The table lists densities of states near the Fermi level for 7 crystals that contain antimony, calculated with PBE+D3 in GPAW. Before these runs, all structures were relaxed using PBE+D3(BJ). Only the mean atomic mass is not computed here. It is derived from the formula.

| crystal | DOS within 0.2 eV of the Fermi level (states/eV per atom) | mean atomic mass (u) |
|---|---|---|
| Tl2BiSb (P4/mmm) | 0.471 | 185 |
| In2BiSb (P4mm) | 0.256 | 140 |
| In2SbBr (P-6m2) | 0.433 | 108 |
| AuSbBr2F2 (P4mm) | 0.142 | 86 |
| CuSbI2F2 (P4mm) | 0.096 | 80 |
| CuSbBr2F2 (P4mm) | 0.115 | 64 |
| CuSbCl2F2 (P4mm) | 0.119 | 49 |

- The density of states near the Fermi level ranges from 0.096 states/eV per atom for CuSbI2F2 to 0.471 states/eV per atom for Tl2BiSb.
- As a rule, though not without exceptions, a crystal with a higher mean atomic mass also has a higher density of states near the Fermi level.
- CuSbI2F2 and CuSbCl2F2 run against this: CuSbI2F2 has the higher mean atomic mass (80 u against 49 u), yet its density of states near the Fermi level is lower, 0.096 states/eV per atom against 0.119 states/eV per atom.
- Along CuSbCl2F2 0.119 states/eV per atom, CuSbBr2F2 0.115 states/eV per atom, CuSbI2F2 0.096 states/eV per atom, one element moves down its group and the density of states near the Fermi level falls at each step.
- Of the entries, 4 contain fluorine. Their density of states near the Fermi level averages 0.118 states/eV per atom, that of the others 0.387 states/eV per atom.